## Crystals of space group P-42m compared by mean nearest-neighbour distance, formation energy and band gap

Listed are 9 crystals of space group P-42m together with their mean nearest-neighbour distance, formation energy and band gap. The values were calculated in VASP with PBE. Calculations with PBE typically yield band gaps below the measured ones.

| crystal | mean nearest-neighbour distance (Å) | formation energy (eV/atom) | band gap (eV) |
|---|---|---|---|
| ZrHf2TiO8 | 2.005 | −3.37 | 3.351 |
| ZrHf2NbO8 | 2.044 | −3.18 | 0.000 |
| Al2GaInN4 | 1.960 | −0.73 | 1.771 |
| Zn4TeSe2O | 2.266 | −0.68 | 0.000 |
| Ga2NiTe4 | 2.556 | −0.20 | 0.000 |
| MgZn5P4 | 2.475 | −0.09 | 0.000 |
| MgSn5As4 | 2.874 | 0.08 | 0.000 |
| Si14SnPb | 2.419 | 0.14 | 0.000 |
| GeSnPb14 | 2.963 | 0.24 | 0.000 |

Among the crystals listed, GeSnPb14 has the largest mean nearest-neighbour distance, at 2.963 Å, and Al2GaInN4 the smallest, at 1.960 Å. For most pairs of crystals in the table, the one with the larger mean nearest-neighbour distance also has the higher formation energy. Ga2NiTe4 and Si14SnPb illustrate that the relation is not strict: Ga2NiTe4 has the larger mean nearest-neighbour distance of the two (2.556 Å against 2.419 Å), yet the lower formation energy (−0.20 eV/atom against 0.14 eV/atom).